Table of crystals of space group Pm-3m that contain nitrogen with lattice parameter a and density of states near the Fermi level

I computed lattice parameter a and density of states near the Fermi level for 9 crystals of space group Pm-3m that contain nitrogen with vdW-DF-C09, using SIESTA 5.4.2. The results are in the table. I took the mean atomic mass from the formula, not from the calculations.

| crystal | a (Å) | DOS within 0.2 eV of the Fermi level (states/eV per atom) | mean atomic mass (u) |
|---|---|---|---|
| Ca3SnN | 4.842 | 0.717 | 50.6 |
| Ca3GeN | 4.759 | 0.738 | 41.4 |
| Mn4N | 3.698 | 0.976 | 46.8 |
| Ca3SiN | 4.751 | 0.752 | 32.5 |
| Ti3CrN4 | 4.189 | 0.387 | 31.5 |
| Ni4N | 3.685 | 1.586 | 49.8 |
| HfTi3N4 | 4.309 | 0.408 | 47.3 |
| Ti3NbN4 | 4.270 | 0.422 | 36.6 |
| Ga4N | 4.356 | 0.468 | 58.6 |

Ca3SnN has the largest lattice parameter a in the table, 4.842 Å. Ni4N has the smallest, 3.685 Å. In this table the lattice parameter a does not follow the mean atomic mass in any clear way. I split the table: 3 crystals contain calcium, with a mean lattice parameter a of 4.784 Å. The rest have a mean of 4.085 Å.